For 12 crystals of space group P-4m2 that contain nitrogen, the maximum zone-centre phonon frequency without LO shift and lattice parameter a were calculated with PBE using VASP 6.6.1, and the results are collected in the following table.

\begin{tabular}{lrr}
\hline
crystal & max. phonon at Γ, no LO shift (cm⁻¹) & a (Å) \\
\hline
B2PN & 895.91 & 2.9055 \\
Cu2NF & 642.26 & 2.9406 \\
B2AsN & 828.65 & 2.9977 \\
ScAlN2 & 643.16 & 3.2792 \\
ScGaN2 & 622.80 & 3.3482 \\
GaSbN2 & 489.67 & 3.4042 \\
ScInN2 & 572.10 & 3.5353 \\
Ga2PN & 474.83 & 3.5675 \\
YInN2 & 542.90 & 3.6912 \\
In2SbN & 374.58 & 3.9311 \\
RbScCdN2 & 498.16 & 4.0328 \\
In4SbP2N & 359.27 & 4.1840 \\
\hline
\end{tabular}

The lattice parameter a and the maximum zone-centre phonon frequency without LO shift broadly move in opposite directions. Where the lattice parameter a is larger, the maximum zone-centre phonon frequency without LO shift is usually lower. The trend does not hold for every pair. For YInN2 the lattice parameter a is 3.6912 Å, larger than the 3.4042 Å of GaSbN2, but the maximum zone-centre phonon frequency without LO shift of YInN2 is 542.90 cm⁻¹, which is higher than the 489.67 cm⁻¹ found for GaSbN2. A steady fall of the maximum zone-centre phonon frequency without LO shift is seen in ScAlN2 643.16 cm⁻¹, ScGaN2 622.80 cm⁻¹, ScInN2 572.10 cm⁻¹, a series whose members differ only in one element taken from successive rows of the same group. Although the lattice parameter a of B2PN (2.9055 Å) is close to that of Cu2NF (2.9406 Å), the maximum zone-centre phonon frequency without LO shift is 895.91 cm⁻¹ for the one and 642.26 cm⁻¹ for the other. The two ends of the range in maximum zone-centre phonon frequency without LO shift are marked by B2PN, with 895.91 cm⁻¹, and by In4SbP2N, with 359.27 cm⁻¹.